### Calculated maximum shift of a host atom, defect formation energy and maximum gap near the Fermi level of point defects in crystals that contain titanium

The calculations covered 11 point defects in crystals that contain titanium. They were done in VASP 6.6.1 with PBE. The table records the maximum shift of a host atom, defect formation energy and maximum gap near the Fermi level for each.

```
crystal     crystal structure                                                                  defect  max. shift of a host atom (Å)  defect formation energy (eV)  max. gap near the Fermi level (eV)
TiMnO3                    R3c                                            Mn vacancy, cell of 39 atoms                           0.24                           1.2                                0.31
HfTiS4                     Pc                               S vacancy (site 1 of 4), cell of 23 atoms                           0.64                           2.2                                0.57
TiSn3S8                  R-3m                                        H interstitial, cell of 25 atoms                           0.26                          -0.1                                0.62
ZrTi2Pb3O9               Pmm2                               O vacancy (site 6 of 6), cell of 29 atoms                           0.60                           5.1                                1.77
TiMoBi2O8                  C2                       Ti-on-Bi antisite (site 2 of 2), cell of 24 atoms                           0.30                          -2.9                                1.78
Hf2TiSiO8                Cmm2                               O vacancy (site 2 of 4), cell of 23 atoms                           0.47                           5.6                                2.03
Zr2HfTiO8                  Pm                              Zr vacancy (site 1 of 2), cell of 23 atoms                           0.36                          13.7                                2.13
ZrHf2TiO8                Pmm2                               O vacancy (site 8 of 8), cell of 23 atoms                           0.05                           6.4                                2.36
BaTiO3                    R3m  Ba vacancy, +1.2% biaxial strain in the (0001) plane, cell of 34 atoms                           0.09                           8.7                                2.55
Hf3TiO8                 I-42m                               O vacancy (4-fold site), cell of 23 atoms                           0.20                           5.7                                2.57
TiSiO4                  F-43m                                            Si vacancy, cell of 23 atoms                           0.03                          16.2                                3.56
```

A larger maximum gap near the Fermi level generally went with a higher defect formation energy. This was a tendency, not a strict rule. The Ti-on-Bi antisite in TiMoBi2O8 went against this. Its maximum gap near the Fermi level was larger than that of the S vacancy in HfTiS4 (1.78 eV against 0.57 eV). Yet its defect formation energy was lower: -2.9 eV against 2.2 eV. The same happened with the O vacancy in Hf3TiO8 and the Zr vacancy in Zr2HfTiO8. The O vacancy in Hf3TiO8 had a larger maximum gap near the Fermi level (2.57 eV for the O vacancy in Hf3TiO8, 2.13 eV for the Zr vacancy in Zr2HfTiO8). But its defect formation energy was lower, at 5.7 eV compared with 13.7 eV. The O vacancy in ZrTi2Pb3O9 and the Ti-on-Bi antisite in TiMoBi2O8 had nearly the same maximum gap near the Fermi level, 1.77 eV and 1.78 eV. Their defect formation energy differed clearly: 5.1 eV against -2.9 eV.

We treated neutral defects only. The energies refer to exchange of atoms with the pure elements.